The following table summarises the work function, net spin moment per atom, surface energy and density of states near the Fermi level obtained so far for 9 films with (001) faces. Every value comes from a calculation with PBEsol, run in VASP.

```
crystal        crystal structure    film  work function (eV)  net moment per atom (μB)  surface energy (J/m²)  DOS within 0.2 eV of the Fermi level (states/eV per atom)
MgMnGe(001)               P4/nmm  19.3 Å               3.570                     0.639                    0.9                                                      0.565
MnS2(001)                   Pa-3  10.9 Å               4.942                     0.626                    1.2                                                      0.767
MnAu2(001)                I4/mmm  13.0 Å               4.896                     1.387                    1.6                                                      0.502
CoRuSiGe(001)               P2_1   9.4 Å               4.703                     0.207                    2.1                                                      0.783
Fe2CoNi(001)                Cmcm   8.1 Å               4.876                     1.946                    2.3                                                      0.864
Ni(001)                      fcc   5.2 Å               5.027                     0.697                    2.6                                                      1.617
Co2Si(001)                  Pnma  10.5 Å               4.747                     0.294                    2.7                                                      1.002
Co2Cu2Ag(001)               C2/m   4.3 Å               4.234                     0.791                    2.9                                                      1.661
Fe4Co(001)                I4/mmm  14.1 Å               4.029                     2.373                    3.1                                                      1.067
```

Of all the entries, Fe4Co(001) shows the highest surface energy, namely 3.1 J/m², and MgMnGe(001) the lowest, namely 0.9 J/m². There is a general tendency for the surface energy to be higher where the density of states near the Fermi level is higher, even if not every crystal follows it. The comparison between MgMnGe(001) and MnAu2(001) runs the other way. Although the density of states near the Fermi level of MgMnGe(001) is higher, at 0.565 states/eV per atom against 0.502 states/eV per atom, its surface energy is lower, at 0.9 J/m² against 1.6 J/m².